We calculated elastic constant C33, elastic constant C13 and lattice parameter a for 6 crystals of space group P3m1 that contain carbon. The method was PBEsol, and the program was VASP.

| crystal | C33 (GPa) | C13 (GPa) | a (Å) |
|---|---|---|---|
| Si3C | 309 | 92.02 | 3.355 |
| NbSi3C4 | 485 | 85.10 | 3.127 |
| AlGaCO | 103 | 95.42 | 3.295 |
| NbSi2C3 | 429 | 104.92 | 3.155 |
| Nb2WCN2 | 825 | 160.28 | 2.924 |
| Si3SnC4 | 474 | 62.49 | 3.197 |

Sorting by the elastic constant C33 roughly sorts the crystals by the lattice parameter a in reverse. The tendency does not hold for Si3C and AlGaCO. Si3C has a higher elastic constant C33 (309 GPa vs. 103 GPa). Its lattice parameter a is nonetheless larger (3.355 Å vs. 3.295 Å).

The 3 crystals that contain niobium have a mean lattice parameter a of 3.069 Å. The others average 3.282 Å. Of all entries, Si3C has the largest lattice parameter a (3.355 Å). Nb2WCN2 has the smallest (2.924 Å).